Reading a table of point defects in crystals that contain antimony: defect formation energy and density of states near the Fermi level

The table below lists the defect formation energy and density of states near the Fermi level of 10 point defects in crystals that contain antimony, all calculated with PBEsol in Quantum ESPRESSO.

| crystal | crystal structure | defect | defect formation energy (eV) | DOS within 0.4 eV of the Fermi level (states/eV per atom) |
|---|---|---|---|---|
| Au5Sb | R32 | Sb vacancy, cell of 23 atoms | 0.969 | 0.329 |
| LiMgSb | half-Heusler | Sb vacancy, cell of 23 atoms | 2.318 | 0.174 |
| BaCaSb4 | Pm | Sb vacancy (site 3 of 4), cell of 23 atoms | 0.837 | 0.308 |
| Mg14SiSb | P-6m2 | Mg vacancy (next to 12 Mg), cell of 31 atoms | 0.942 | 0.396 |
| AlInSbN | P3m1 | Al-on-Sb antisite, cell of 36 atoms | 0.823 | 0.236 |
| Ga3In2Sb5 | R3m | Ga interstitial, cell of 31 atoms | 1.341 | 0.204 |
| InSb | Cmcm | In vacancy (site 2 of 2), cell of 23 atoms | 0.696 | 0.415 |
| Ni3Pt3Sb2 | P-4m2 | Sb vacancy (next to 4 Ni and 8 Pt), cell of 31 atoms | 0.521 | 0.724 |
| MgCuSb | I-4m2 | Sb vacancy, −1.5% biaxial strain in the (001) plane, cell of 23 atoms | 2.565 | 0.172 |
| Na2Ti2Sb2O | I4/mmm | Na-on-Ti antisite, cell of 35 atoms | 1.704 | 0.406 |

At one end of the range of densities of states near the Fermi level stands the Sb vacancy in Ni3Pt3Sb2, with 0.724 states/eV per atom. At the other end is the Sb vacancy in MgCuSb, with 0.172 states/eV per atom. As a general tendency, where the defect formation energy is higher, the density of states near the Fermi level is lower. Compare the Na-on-Ti antisite in Na2Ti2Sb2O with the Al-on-Sb antisite in AlInSbN. The defect formation energy of the Na-on-Ti antisite in Na2Ti2Sb2O is higher (1.704 eV against 0.823 eV), while its density of states near the Fermi level is higher (0.406 states/eV per atom against 0.236 states/eV per atom).

Each defect is neutral, and its energy is given for atoms exchanged with the pure elements.